## Table of effective electron mass, formation energy and effective hole mass for crystals of space group Pm

This table covers effective electron mass, formation energy and effective hole mass for 10 crystals of space group Pm. The numbers come from calculations. They were run in CP2K with rev-vdW-DF2.

```json
[
  {"crystal": "Zn6WMoN8", "electron mass (mₑ)": 1.44, "formation energy (eV/atom)": -0.385, "hole mass (mₑ)": 1.45},
  {"crystal": "WMo3Te4Se3S", "electron mass (mₑ)": 0.81, "formation energy (eV/atom)": -0.407, "hole mass (mₑ)": 1.40},
  {"crystal": "WMo3Te3Se3S2", "electron mass (mₑ)": 0.74, "formation energy (eV/atom)": -0.521, "hole mass (mₑ)": 1.15},
  {"crystal": "W3MoTe2Se2S4", "electron mass (mₑ)": 0.55, "formation energy (eV/atom)": -0.649, "hole mass (mₑ)": 0.99},
  {"crystal": "W3MoTe4S4", "electron mass (mₑ)": 0.54, "formation energy (eV/atom)": -0.483, "hole mass (mₑ)": 1.08},
  {"crystal": "GePbSeS", "electron mass (mₑ)": 0.35, "formation energy (eV/atom)": -0.460, "hole mass (mₑ)": 0.30},
  {"crystal": "Bi4Se4IBr3", "electron mass (mₑ)": 0.31, "formation energy (eV/atom)": -0.640, "hole mass (mₑ)": 0.76},
  {"crystal": "Ge4Se3S", "electron mass (mₑ)": 0.27, "formation energy (eV/atom)": -0.340, "hole mass (mₑ)": 0.54},
  {"crystal": "Ge3SnTe2Se2", "electron mass (mₑ)": 0.24, "formation energy (eV/atom)": -0.259, "hole mass (mₑ)": 0.25},
  {"crystal": "ZnCd4HgS6", "electron mass (mₑ)": 0.08, "formation energy (eV/atom)": -0.678, "hole mass (mₑ)": 0.23}
]
```

Among these crystals, Zn6WMoN8 has the largest effective electron mass. ZnCd4HgS6 has the smallest one. The effective hole mass tends to follow the effective electron mass. Crystals whose effective electron mass is larger mostly have an effective hole mass that is larger. An exception is W3MoTe2Se2S4 compared with W3MoTe4S4. Its effective electron mass is larger: 0.55 mₑ versus 0.54 mₑ. Its effective hole mass is smaller: 0.99 mₑ versus 1.08 mₑ. 5 of the crystals contain molybdenum. Their mean effective electron mass is 0.82 mₑ. For the others it is 0.25 mₑ.